## Fermi velocity and density for a set of crystals that contain cobalt

Using PBE in GPAW, we obtain the Fermi velocity and density of 14 crystals that contain cobalt. The table below lists the results. Unlike the other values, the mean atomic mass follows from the formula and requires no calculation.

\begin{tabular}{lrrrr}
\hline
crystal & structure & mean Fermi velocity (×10⁵ m/s) & density (g/cm³) & mean atomic mass (u) \\
\hline
Co3Pd & C2/m & 3.0 & 9.624 & 70.8 \\
CoNiCu2 & Pmm2 & 2.6 & 8.880 & 61.2 \\
CoIrRu & Imm2 & 3.8 & 14.985 & 117.4 \\
CoNiPdPt & P4mm & 3.2 & 13.009 & 104.8 \\
CoSi & NiAs type & 5.2 & 5.772 & 43.5 \\
CoPdSi & half-Heusler & 4.3 & 7.666 & 64.5 \\
YVCoCu & Amm2 & 1.8 & 6.304 & 65.6 \\
MgFeCo2 & P4/mmm & 2.3 & 6.471 & 49.5 \\
InCo2Ge & Heusler & 4.6 & 9.087 & 76.3 \\
TiAlCoMo & Pmmm & 2.9 & 6.778 & 57.4 \\
Co2Ag & CdI2 type & 4.2 & 9.354 & 75.2 \\
Co3Cu & Cu3Au type & 3.0 & 8.860 & 60.1 \\
CoPd & CsCl type & 2.4 & 10.131 & 82.7 \\
CoSi & P6\_3/mmc & 3.3 & 4.808 & 43.5 \\
\hline
\end{tabular}

CoSi (NiAs type) has the highest Fermi velocity in the table, 5.2 ×10⁵ m/s, and YVCoCu has the lowest, 1.8 ×10⁵ m/s. The table shows no clear relation between the Fermi velocity and the density. Splitting the table, we find a mean Fermi velocity of 4.3 ×10⁵ m/s for the 3 crystals that contain silicon and of 3.1 ×10⁵ m/s for the rest.